# Change in volume per atom, substitution energy and distance to the site's neighbours for a set of zinc-doped crystals

Given: the change in volume per atom, substitution energy and distance to the site's neighbours of 19 zinc-doped crystals, as calculated with PET-OMAD-S in UPET 0.3.1.

```
crystal        crystal structure                                                                defect  change in volume (%)  substitution energy (eV)  mean distance to neighbours (Å)
GaP                          R3m   Zn-doped, +1.6% biaxial strain in the (111) plane, cell of 32 atoms                 −0.07                       0.7                            2.377
Al3Ga2InP6                    Pm                                            Zn-doped, cell of 24 atoms                 −0.13                       0.8                            2.363
Ti3AlC                     Pm-3m                                            Zn-doped, cell of 40 atoms                 −0.18                       0.5                            2.917
AlInAs2                      R3m  Zn-doped, −1.2% biaxial strain in the (0001) plane, cell of 28 atoms                 −0.89                       0.3                            2.439
ZrSi2                       Cmcm   Zn-doped, +1.2% biaxial strain in the (001) plane, cell of 30 atoms                  0.13                       0.6                            2.740
Au5Sn                        R32                                            Zn-doped, cell of 24 atoms                 −1.85                      −0.2                            2.857
AlGaAg2Te4                   I-4                                            Zn-doped, cell of 32 atoms                 −0.38                       0.3                            2.618
Pd4SiGe                      P-6                                            Zn-doped, cell of 36 atoms                 −0.14                       0.3                            2.609
Al3SbAs2                    Imm2                                            Zn-doped, cell of 30 atoms                 −0.10                       0.7                            2.495
Ga3Sb2As                    P3m1                                            Zn-doped, cell of 24 atoms                 −0.51                       0.3                            2.532
Nb3In                      Pm-3n                                            Zn-doped, cell of 32 atoms                 −1.02                       0.1                            2.867
KCu4As2                     R-3m                                            Zn-doped, cell of 28 atoms                  0.21                       0.9                            2.485
AlGaBiAs                     R3m                                            Zn-doped, cell of 28 atoms                 −0.59                       0.2                            2.576
Re                           hcp                                            Zn-doped, cell of 36 atoms                 −0.27                       0.8                            2.755
Ti2Al2NiCu2Ir              P-4m2                                            Zn-doped, cell of 32 atoms                  0.52                       0.1                            2.594
Cu3SbSe4                   I-42m                                            Zn-doped, cell of 32 atoms                  1.08                      −0.7                            2.452
GaCuSe2                    I-42d                                            Zn-doped, cell of 32 atoms                 −0.38                       0.0                            2.428
AlCuPt2                   P4/mmm                                            Zn-doped, cell of 32 atoms                 −0.05                       1.2                            2.695
Cu                           fcc                                            Zn-doped, cell of 27 atoms                  0.59                      −0.3                            2.535
```

No clear link between change in volume per atom and substitution energy appears in these data. The substitution energy ranges from −0.7 eV for Zn-doped Cu3SbSe4 to 1.2 eV for Zn-doped AlCuPt2.